### The minimum direct gaps of crystals that contain tellurium

The table lists the minimum direct gaps of 8 crystals that contain tellurium. The values were calculated with MVS in VASP. The crystal structures had been relaxed with HSE06 before these calculations. The mean atomic mass is not a calculated result. It follows from the chemical formula. The calculations say nothing about whether every crystal here can be made. Some have so far been described only on paper.

| crystal | structure | minimum direct gap (eV) | mean atomic mass (u) |
|---|---|---|---|
| NaAlTe2 | I-42d | 3.466 | 76 |
| AlAgTe2 | I-42d | 2.676 | 98 |
| Zn2TeSe | P-4m2 | 2.506 | 84 |
| Zn2GaCuTe4 | I-42m | 2.044 | 97 |
| AlAuTe2 | I-42d | 1.897 | 120 |
| Ag2HgSiTe3O | Cm | 1.555 | 105 |
| Ag2HgSiTe3S | Cm | 1.355 | 107 |
| Ag2HgSiTe3Se | Cm | 1.164 | 113 |

NaAlTe2 has the largest minimum direct gap in the table (3.466 eV). The smallest belongs to Ag2HgSiTe3Se (1.164 eV). Most crystals with a higher mean atomic mass show a smaller minimum direct gap. AlAuTe2 goes against this tendency when set beside Ag2HgSiTe3S. Its mean atomic mass is higher (120 u against 107 u). Its minimum direct gap is larger (1.897 eV against 1.355 eV).